We calculated the net spin moments per atom of 10 crystals that contain nickel. The method was revPBE, and the program was GPAW. The structures used here come from an earlier relaxation with PBE. Unlike the other columns, the mean atomic mass follows directly from the formula.

```
crystal      structure  net moment per atom (μB)  mean atomic mass (u)
Co2NiIr           Pmmm                      1.05                  92.2
CoNi3Cu8         Pm-3m                      0.15                  61.9
FeNi3       Cu3Au type                      1.21                  58.0
CoNi3W8          Pm-3m                      0.20                 142.1
Fe2Ni           I4/mmm                      1.90                  56.8
Mn2NiAuBi2         R3m                      1.50                 130.6
V8CoNi3          Pm-3m                      0.10                  53.5
FeCo2Ni           P4mm                      1.64                  58.1
RbNiCl3       P6_3/mmc                      0.40                  50.1
RbNiI3        P6_3/mmc                      0.40                 105.0
```

The net spin moment per atom ranges from 0.10 μB for V8CoNi3 to 1.90 μB for Fe2Ni. Knowing the net spin moment per atom of a crystal here does not tell us much about its mean atomic mass. Group the crystals that contain iron. There are 3 of them, with a mean net spin moment per atom of 1.58 μB. The others average 0.54 μB.